The table below lists the mean nearest-neighbour distance and density of states near the Fermi level of 12 crystals that contain lead, all calculated with PBEsol in the unnamed plane-wave code.

```
crystal     structure  mean nearest-neighbour distance (Å)  DOS within 0.2 eV of the Fermi level (states/eV per atom)
KPbAs        P4_2/mmc                                 2.96                                                      0.580
ZrHf2MoPb2       Immm                                 2.93                                                      0.515
TaPbSe2         P-6m2                                 2.69                                                      0.408
ThCoPb          P-62m                                 2.85                                                      0.358
Ag2SiPb      P6_3/mmc                                 2.80                                                      0.344
ThCu2Pb2       P4/nmm                                 2.73                                                      0.333
Sr2RuPbO6      P4/mmm                                 2.16                                                      0.332
ZrRuPb2O6       Fm-3m                                 2.15                                                      0.302
TiPbTeO2         I4mm                                 2.31                                                      0.275
Ge2Pb3C          P3m1                                 2.51                                                      0.248
LaAl2PbO6         R32                                 2.00                                                      0.240
Cd2SnPbS4        Cmmm                                 2.78                                                      0.179
```

For density of states near the Fermi level, the extremes are KPbAs (0.580 states/eV per atom), with the highest value, and Cd2SnPbS4 (0.179 states/eV per atom), with the lowest value. A higher density of states near the Fermi level mostly comes with a larger mean nearest-neighbour distance in this table, though not in every case. Exceptions exist. Take Sr2RuPbO6: its density of states near the Fermi level, 0.332 states/eV per atom, is higher than that of Cd2SnPbS4, 0.179 states/eV per atom. Yet its mean nearest-neighbour distance, 2.16 Å, is smaller than that of Cd2SnPbS4, 2.78 Å. Despite nearly matching density of states near the Fermi level (0.333 states/eV per atom for ThCu2Pb2, 0.332 states/eV per atom for Sr2RuPbO6), the two differ clearly in mean nearest-neighbour distance, with 2.73 Å and 2.16 Å. Keep in mind that a calculation like this cannot show whether each crystal can be made. Some are known only on paper.